Each row of the table is one of 6 crystals that contain aluminium. The columns give elastic constant C12, elastic constant C44 and Young's modulus, calculated with PET-MAD-S 1.6 and the program UPET.

| crystal | C12 (GPa) | C44 (GPa) | Young's modulus (GPa) |
|---|---|---|---|
| Al2SbP (P4/mmm) | 67 | 33 | 107 |
| ZnAl4Cu (I422) | 76 | 33 | 109 |
| Al5GaAs6 (P31m) | 46 | 32 | 100 |
| NbAlPtRu (P4mm) | 181 | 92 | 177 |
| InAlN2 (P4/mmm) | 56 | 198 | 357 |
| Al3Pd4Sn (R3) | 97 | 52 | 145 |

Compare any two crystals in the table. In most cases, the one with the higher Young's modulus also has the higher elastic constant C44. Of all the crystals, InAlN2 has the highest elastic constant C44, with 198 GPa. At the other end stands Al5GaAs6, with 32 GPa.